Worked example: density of states near the Fermi level, volume per atom and density of crystals that contain indium

The density of states near the Fermi level, volume per atom and density of 15 crystals that contain indium were calculated with PBE. The program was SIESTA. The results are in the table. The mean atomic mass is not a calculated result. It follows from the formula.

| crystal | DOS within 0.2 eV of the Fermi level (states/eV per atom) | volume per atom (Å³) | density (g/cm³) | mean atomic mass (u) |
|---|---|---|---|---|
| Li3In (Fm-3m) | 0.400 | 18.48 | 3.0 | 33.91 |
| LiInO (P4/mmm) | 0.162 | 14.05 | 5.4 | 45.92 |
| GaIn4As4P (I4mm) | 0.571 | 22.87 | 6.2 | 85.97 |
| InAuTeS (R3m) | 0.067 | 29.83 | 6.6 | 117.86 |
| In3Sb2N (Immm) | 0.342 | 24.71 | 6.7 | 100.33 |
| ZnInNiAs (P3m1) | 0.440 | 18.12 | 7.2 | 78.45 |
| AlInBi2 (Pmmm) | 0.443 | 28.92 | 8.0 | 139.94 |
| InCu (WC type) | 0.299 | 18.33 | 8.1 | 89.18 |
| InAuO (Cmme) | 0.061 | 21.53 | 8.4 | 109.26 |
| InCu4 (P-6m2) | 0.294 | 14.43 | 8.5 | 73.80 |
| InHgO2 (P6_3/mmc) | 0.337 | 16.81 | 8.6 | 86.85 |
| In4CuAu (I422) | 0.403 | 21.90 | 9.1 | 119.97 |
| In3Co2Ni (P-3m1) | 0.513 | 15.64 | 9.2 | 86.84 |
| InAg6Sn (P4/mmm) | 0.281 | 19.52 | 9.4 | 110.09 |
| InNiAu2 (Pmmm) | 0.605 | 16.87 | 14.0 | 141.86 |

The density of states near the Fermi level ranges from 0.061 states/eV per atom for InAuO to 0.605 states/eV per atom for InNiAu2. There is no clear connection between the density of states near the Fermi level and the density in these data.

Measured volumes are usually slightly smaller than those from PBE. For this reason the calculated densities are slightly too low.